For 9 crystals that contain zinc, the table reports the band gap and volume per atom, computed at the PBEsol level in Quantum ESPRESSO.

```
crystal	structure	band gap (eV)	volume per atom (Å³)
Mg5Zn3O8	I4/mmm	2.00	9.5
ZnCdC2O6	R-3	3.24	10.3
RbZnH3	cubic perovskite	0.00	11.8
MgZnO2	F-43m	1.69	11.8
ZnCu2Pd	Heusler	0.00	12.7
CaZn3Cu2	Cmmm	0.00	15.7
ZrZn2	cubic Laves	0.00	16.0
Mg5Zn	P2/m	0.00	20.7
Cu2ZnSnSe4	I-42m	0.00	22.7
```

Cu2ZnSnSe4 shows the largest volume per atom in the set, 22.7 Å³, while Mg5Zn3O8 shows the smallest, 9.5 Å³. In general, a larger volume per atom is accompanied by a smaller band gap, with some exceptions. One case that departs from this is ZnCdC2O6, whose volume per atom of 10.3 Å³ exceeds the 9.5 Å³ of Mg5Zn3O8, while its band gap of 3.24 eV is larger than the 2.00 eV of Mg5Zn3O8. Averaged over the 3 crystals that contain oxygen, the volume per atom is 10.5 Å³, while the remaining crystals average 16.6 Å³.